The table below lists the lattice parameter c, Young's modulus and bulk modulus of 10 crystals of space group P-62c, as calculated with PET-OMat-S in UPET.

| crystal | c (Å) | Young's modulus (GPa) | bulk modulus (GPa) |
|---|---|---|---|
| TiTaNbN3 | 5.736 | 393.56 | 271.6 |
| TaV2C3 | 5.491 | 383.06 | 293.7 |
| TaNbWC3 | 5.877 | 358.42 | 285.7 |
| NbVCrN3 | 5.578 | 331.72 | 282.1 |
| Mo3AsP2 | 6.498 | 322.08 | 201.5 |
| Mo3As2P | 6.606 | 297.19 | 190.6 |
| HfTi2Te3 | 7.454 | 149.41 | 91.7 |
| Ta2NbP3 | 6.502 | 104.97 | 156.4 |
| Ca3Ag3AsP2 | 8.445 | 94.90 | 63.8 |
| Ca3Ag3As2P | 8.528 | 92.92 | 61.1 |

A larger lattice parameter c is usually accompanied by a lower bulk modulus in this table. Not every crystal fits. TaNbWC3 has a larger lattice parameter c than TiTaNbN3 (5.877 Å against 5.736 Å), but a higher bulk modulus (285.7 GPa against 271.6 GPa). For the 4 crystals that contain arsenic, the lattice parameter c averages 7.519 Å. The other crystals have a mean value of 6.106 Å. Of all the entries, Ca3Ag3As2P shows the largest lattice parameter c (8.528 Å) and TaV2C3 the smallest (5.491 Å).